Below are 9 crystals that contain chlorine. For each one the table gives the band gap, formation energy and maximum zone-centre phonon frequency without LO shift, as calculated with PBEsol in VASP 6.6.1. Band gaps calculated with PBEsol tend to fall short of measured band gaps.

| crystal | structure | band gap (eV) | formation energy (eV/atom) | max. phonon at Γ, no LO shift (cm⁻¹) |
|---|---|---|---|---|
| Na5Br2Cl3 | C2/m | 4.482 | -1.766 | 187.7 |
| AgAuCl2 | R-3m | 0.000 | -0.087 | 192.0 |
| Na2BrCl | R-3m | 4.163 | -1.751 | 208.3 |
| K2CdCl4 | I4/mmm | 3.222 | -1.605 | 262.4 |
| HfCl2 | fluorite | 0.000 | -0.900 | 264.5 |
| Cs2LiGaCl6 | Fm-3m | 2.579 | -1.686 | 277.0 |
| CsTiTlCl6 | P3m1 | 2.175 | -1.638 | 328.6 |
| Li6NCl3 | P-3m1 | 2.057 | -1.305 | 669.4 |
| Pt2NCl | P-4m2 | 0.000 | 0.292 | 738.5 |

Of all entries, Pt2NCl has the highest formation energy at 0.292 eV/atom, and Na5Br2Cl3 has the lowest formation energy at -1.766 eV/atom. A larger band gap mostly comes with a lower formation energy in this table, though not in every case. Counterexample: K2CdCl4, band gap 3.222 eV, formation energy -1.605 eV/atom, against Cs2LiGaCl6, band gap 2.579 eV, formation energy -1.686 eV/atom. The band gap is larger for K2CdCl4, the formation energy higher.